Calculations with r2SCAN in VASP yield the outward shift of the neighbours and maximum gap near the Fermi level for 11 point defects in crystals that contain indium. These values make up the table.

| crystal | crystal structure | defect | mean outward shift of neighbours (Å) | max. gap near the Fermi level (eV) |
|---|---|---|---|---|
| In5As4P | R3m | As vacancy (site 3 of 4), cell of 29 atoms | -0.31 | 0.29 |
| GaInSeS | – | S vacancy, sheet, cell of 35 atoms | -0.24 | 1.29 |
| AlInCdTe4 | I-4 | Al-on-In antisite, cell of 35 atoms | -0.17 | 1.89 |
| AlGaIn2P4 | R3m | Ga-on-In antisite (site 2 of 2), cell of 32 atoms | -0.13 | 1.27 |
| Ga3In3As5P | Pmm2 | As vacancy (site 2 of 3), cell of 23 atoms | -0.11 | 0.36 |
| In2O3 | R3m | O vacancy (site 2 of 3), cell of 34 atoms | -0.08 | 1.11 |
| YSc2InN4 | I4/mmm | Y vacancy, cell of 31 atoms | 0.07 | 0.66 |
| ScAl2InO6 | R3 | Al vacancy (site 1 of 2), cell of 39 atoms | 0.18 | 3.39 |
| Al3InSb2AsP | Pmm2 | In-on-P antisite, cell of 32 atoms | 0.20 | 0.37 |
| AlIn2N3 | P3m1 | In-on-Al antisite (site 2 of 2), cell of 36 atoms | 0.21 | 0.52 |
| YV2InO8 | I-4 | V vacancy (site 2 of 2), cell of 23 atoms | 0.25 | 1.40 |

At 0.25 Å, the outward shift of the neighbours of the V vacancy in YV2InO8 is the largest in the table. At the other end stands the As vacancy in In5As4P, with -0.31 Å. In these data, the maximum gap near the Fermi level and the outward shift of the neighbours appear unrelated. Of the crystals in the table, 3 contain gallium. Their outward shift of the neighbours averages -0.16 Å, against 0.04 Å for the others.